Results for crystals that contain oxygen: density and volume per atom

The density and volume per atom of 17 crystals that contain oxygen were computed at the SevenNet-l3i5 level with SevenNet. The table below collects the results. The column for mean atomic mass was derived from the chemical formula, not calculated.

```
crystal              density (g/cm³)  volume per atom (Å³)  mean atomic mass (u)
HfPbO3 (P4mm)                    9.9                  14.5                 86.74
ZrHfPb2O6 (Amm2)                 8.7                  14.9                 78.01
Ba2TaBiO6 (Fm-3m)                7.7                  16.4                 76.06
ZrRuPb2O6 (Amm2)                 8.3                  14.1                 70.27
Sn2CO (R-3m)                     7.3                  15.0                 66.36
HfSnO4 (I4_1md)                  7.9                  12.7                 60.20
HfZnO3 (R32)                     8.1                  12.0                 58.37
Nd2Ti2SeO5 (P4/mmm)              6.2                  14.5                 54.32
GdGa2InO6 (Cm)                   6.5                  13.0                 50.75
W2SO9 (Cmmm)                     5.5                  13.6                 45.31
HfSiO4 (I4_1md)                  7.2                  10.4                 45.10
Zr2HfTiO8 (P1)                   6.4                  11.7                 44.73
Ga2CO (P3m1)                     5.4                  12.8                 41.86
Nb8Ag2O21 (C2/m)                 5.8                  11.9                 41.77
Mg2Zn2CdO5 (R3m)                 4.7                  13.2                 37.18
MgNi2O4 (Fddd)                   4.7                  10.3                 29.38
KScTi2O6 (P4/mmm)                3.9                  11.6                 27.58
```

A higher density generally went together with a higher mean atomic mass. One exception was HfSiO4: its density was higher than that of Nd2Ti2SeO5 (7.2 g/cm³ against 6.2 g/cm³), yet its mean atomic mass was lower (45.10 u against 54.32 u). For Nd2Ti2SeO5 the atoms were heavier on average than for HfSiO4, but they took up more room (14.5 Å³ against 10.4 Å³), and this made Nd2Ti2SeO5 the less dense one. The highest density was found for HfPbO3, at 9.9 g/cm³. The lowest density belonged to KScTi2O6, at 3.9 g/cm³.